Point defects in crystals that contain molybdenum: distance to the site's neighbours, substitution energy and change in volume per atom

We calculated the distance to the site's neighbours, substitution energy and change in volume per atom of 8 point defects in crystals that contain molybdenum. The method was r2SCAN+D3(BJ). The program was VASP. The results are collected in the table below.

| crystal | crystal structure | defect | mean distance to neighbours (Å) | substitution energy (eV) | change in volume (%) |
|---|---|---|---|---|---|
| Mo2TeSeS2 | P3m1 | Br-doped, cell of 24 atoms | 2.66 | 1.14 | 0.7 |
| Mo2SeS3 | P-3m1 | Te-doped, cell of 36 atoms | 2.69 | 0.93 | 1.1 |
| W2Mo2Te3S5 | P3m1 | As-doped, cell of 36 atoms | 2.56 | 0.43 | −0.8 |
| W3MoS8 | P-6m2 | Sb-doped, cell of 36 atoms | 2.77 | 3.04 | 1.8 |
| TiMoS4 | P-6m2 | Se-doped, cell of 24 atoms | 2.54 | 0.37 | 1.0 |
| MoSeS | P-6m2 | P-doped, cell of 24 atoms | 2.38 | 1.42 | −1.2 |
| NbMoSe3S | P3m1 | P-doped, cell of 24 atoms | 2.43 | 1.98 | 0.4 |
| Mo4TeSe5S2 | P3m1 | P-doped, cell of 36 atoms | 2.42 | 1.59 | −0.5 |

Sorting the crystals by change in volume per atom does not sort them by substitution energy. No clear link between the two appears here. The substitution energy is highest for Sb-doped W3MoS8. Its value is 3.04 eV. The substitution energy is lowest for Se-doped TiMoS4. Its value is 0.37 eV.

We treat only neutral defects. The defect energies are given for exchange of atoms with the pure elements.